**Table of surface energy and mean nearest-neighbour distance for films with (010) faces that contain selenium**

We calculated the surface energy and mean nearest-neighbour distance of 13 films with (010) faces that contain selenium with PET-OMAD-S, using UPET 0.3.1. The results are listed below.

| crystal | crystal structure | film | surface energy (J/m²) | mean nearest-neighbour distance (Å) |
|---|---|---|---|---|
| Bi3SbTe5Se(010) | Cm | 6.5 Å | 0.38 | 2.8469 |
| Pb2TeSe(010) | C2/m | 17.8 Å | 0.35 | 2.9532 |
| Bi2Sb2Te5Se(010) | Cm | 8.6 Å | 0.40 | 2.8129 |
| Zn6Se5S(010) | Cm | 6.0 Å | 0.43 | 2.3546 |
| Nb2Se3(010) | P2_1/m | 3.4 Å | 0.82 | 2.4963 |
| PdSe2(010) | Pa-3 | 12.5 Å | 0.31 | 2.4559 |
| Cd4Se3S(010) | Cm | 8.5 Å | 0.31 | 2.5376 |
| MgCd2Te2Se(010) | Cm | 9.0 Å | 0.29 | 2.6381 |
| BiSb3Te4Se2(010) | Cm | 6.3 Å | 0.41 | 2.7755 |
| Zn4SeS3(010) | Cm | 5.8 Å | 0.45 | 2.2821 |
| GaCuSeS(010) | Cc | 3.9 Å | 0.36 | 2.2410 |
| BaAg2SnSe4(010) | I222 | 7.4 Å | 0.23 | 2.6152 |
| Hg2SeS(010) | Cm | 4.3 Å | 0.14 | 2.4764 |

The surface energy does not follow the mean nearest-neighbour distance in any clear way here.